This table gives calculated densities for 16 crystals of space group Fm-3m that contain oxygen. The method is PBE, and the calculations were done in the unnamed plane-wave code. Unlike the other columns, the mean atomic mass needs no calculation. The formula fixes it.

```json
[
  {"crystal": "CaInO6", "mean atomic mass (u)": 31, "density (g/cm³)": 2.3},
  {"crystal": "Mg8O7", "mean atomic mass (u)": 20, "density (g/cm³)": 3.3},
  {"crystal": "MgZn2O6", "mean atomic mass (u)": 28, "density (g/cm³)": 3.6},
  {"crystal": "Ba7O", "mean atomic mass (u)": 122, "density (g/cm³)": 3.9},
  {"crystal": "Ti3O", "mean atomic mass (u)": 40, "density (g/cm³)": 4.6},
  {"crystal": "BaO3", "mean atomic mass (u)": 46, "density (g/cm³)": 4.9},
  {"crystal": "Sr2AlBO6", "mean atomic mass (u)": 31, "density (g/cm³)": 5.0},
  {"crystal": "Sr2ZrGeO6", "mean atomic mass (u)": 44, "density (g/cm³)": 5.6},
  {"crystal": "Ba2CeSnO6", "mean atomic mass (u)": 63, "density (g/cm³)": 6.5},
  {"crystal": "Zr2PdO6", "mean atomic mass (u)": 43, "density (g/cm³)": 6.7},
  {"crystal": "In7O", "mean atomic mass (u)": 102, "density (g/cm³)": 6.8},
  {"crystal": "Sn3O", "mean atomic mass (u)": 93, "density (g/cm³)": 7.2},
  {"crystal": "PbO3", "mean atomic mass (u)": 64, "density (g/cm³)": 9.6},
  {"crystal": "HfO3", "mean atomic mass (u)": 57, "density (g/cm³)": 10.1},
  {"crystal": "MnIr3O6", "mean atomic mass (u)": 73, "density (g/cm³)": 10.7},
  {"crystal": "Pb3O", "mean atomic mass (u)": 159, "density (g/cm³)": 10.7}
]
```

There is a broad trend in the table. A higher mean atomic mass tends to go with a higher density, though not in every case. Compare Ba7O with Zr2PdO6. With 122 u against 43 u, Ba7O has the higher mean atomic mass. Its density, however, is lower, at 3.9 g/cm³ against 6.7 g/cm³. The lower density of Ba7O comes from the space its atoms occupy. They need 52.36 Å³ each, compared with 10.59 Å³ for Zr2PdO6, and this outweighs their greater mass. Likewise, In7O has a higher mean atomic mass than HfO3 (102 u against 57 u), while its density is lower (6.8 g/cm³ against 10.1 g/cm³). The volume per atom explains the difference. For In7O it is 25.21 Å³, for HfO3 it is 9.34 Å³. That is enough to make In7O the less dense crystal, even with its heavier atoms.